### Table of change in volume per atom and distance to the site's neighbours for point defects in crystals that contain germanium

The change in volume per atom and distance to the site's neighbours of 7 point defects in crystals that contain germanium were calculated with GFN1-xTB, using tblite 0.8.0, and are given in the table.

```json
[
  {"crystal": "Si3Ge5Sn2", "crystal structure": "C2", "defect": "20% C", "change in volume (%)": -13.3, "mean distance to neighbours (Å)": 2.0762},
  {"crystal": "SiGe4Sn3", "crystal structure": "P-43m", "defect": "6.25% P", "change in volume (%)": -0.5, "mean distance to neighbours (Å)": 2.5372},
  {"crystal": "Ge", "crystal structure": "R-3m", "defect": "3.12% Ga, +1.6% biaxial strain in the (111) plane", "change in volume (%)": 0.2, "mean distance to neighbours (Å)": 2.5569},
  {"crystal": "Si2GeSn", "crystal structure": "Pmm2", "defect": "Ga-doped, −2.4% biaxial strain in the (001) plane, cell of 32 atoms", "change in volume (%)": -1.0, "mean distance to neighbours (Å)": 2.5740},
  {"crystal": "SiGeSn", "crystal structure": "P3m1", "defect": "Sb-doped, cell of 24 atoms", "change in volume (%)": -0.7, "mean distance to neighbours (Å)": 2.6234},
  {"crystal": "GeSn", "crystal structure": "P3m1", "defect": "6.25% Bi", "change in volume (%)": 0.7, "mean distance to neighbours (Å)": 2.7457},
  {"crystal": "SiGe6Sn5", "crystal structure": "P3m1", "defect": "5.56% Sb", "change in volume (%)": 1.3, "mean distance to neighbours (Å)": 2.7593}
]
```

Crystals with a larger distance to the site's neighbours mostly have a larger change in volume per atom, with some exceptions. One exception: the distance to the site's neighbours of Ga-doped Si2GeSn is larger than that of SiGe4Sn3 with 6.25% P, 2.5740 Å against 2.5372 Å, yet its change in volume per atom, -1.0 %, is smaller than -0.5 %. SiGe6Sn5 with 5.56% Sb has the largest change in volume per atom at 1.3 %. Si3Ge5Sn2 with 20% C has the smallest change in volume per atom at -13.3 %.